Lattice parameter b and density for a set of crystals of space group Ima2 that contain boron

For 6 crystals of space group Ima2 that contain boron, the lattice parameter b and density below were calculated with PBEsol in the unnamed code.

| crystal | b (Å) | density (g/cm³) |
|---|---|---|
| FeNiB | 4.9863 | 8.05 |
| CoPtB | 5.3053 | 14.15 |
| FeCoB | 4.9752 | 8.13 |
| CoNiB | 4.9168 | 8.48 |
| CoPdB | 5.2531 | 9.72 |
| GaBP2 | 7.1246 | 3.79 |

The highest density belongs to CoPtB, at 14.15 g/cm³, and the lowest density to GaBP2, at 3.79 g/cm³. Across this table, density and lattice parameter b vary without a clear connection. The density grows at every step along CoNiB 8.48 g/cm³, CoPdB 9.72 g/cm³, CoPtB 14.15 g/cm³, where one element moves down its group.